Computed mean nearest-neighbour distance and effective hole mass for a set of crystals that contain tin

Calculations with r2SCAN, carried out in the unnamed plane-wave code, gave the mean nearest-neighbour distance and effective hole mass of 12 crystals that contain tin shown in the table.

```
crystal      structure  mean nearest-neighbour distance (Å)  hole mass (mₑ)
Mg2SnSe3         P-3m1                               2.8016           0.358
CdSnAsP     I2_12_12_1                               2.5681           0.080
Ag2SnSeS2       Cmc2_1                               2.4670           0.242
SnC             P6_3mc                               2.1848           0.221
HfSnPb2O6         C2/m                               2.1766           1.015
BaHfSn2O7         Imma                               2.1008           0.993
LiSn2BiO6           R3                               2.0897           1.698
ZrHfSn2O6          R3m                               2.0597           0.965
Ti2Sn3O10      P-42_1m                               1.9904           2.301
Si5SnC6           P3m1                               1.8956           0.603
ZrSiGeSnO8        Imm2                               1.8586           1.588
SiGeSnO6            P1                               1.6953           3.742
```

When the crystals were compared pairwise, the one with the larger effective hole mass usually had the smaller mean nearest-neighbour distance. An exception was HfSnPb2O6, whose effective hole mass of 1.015 mₑ exceeded the 0.603 mₑ of Si5SnC6, while its mean nearest-neighbour distance of 2.1766 Å was larger than the 1.8956 Å of Si5SnC6. The largest mean nearest-neighbour distance in the set belonged to Mg2SnSe3, at 2.8016 Å, while SiGeSnO6 had the smallest mean nearest-neighbour distance, at 1.6953 Å.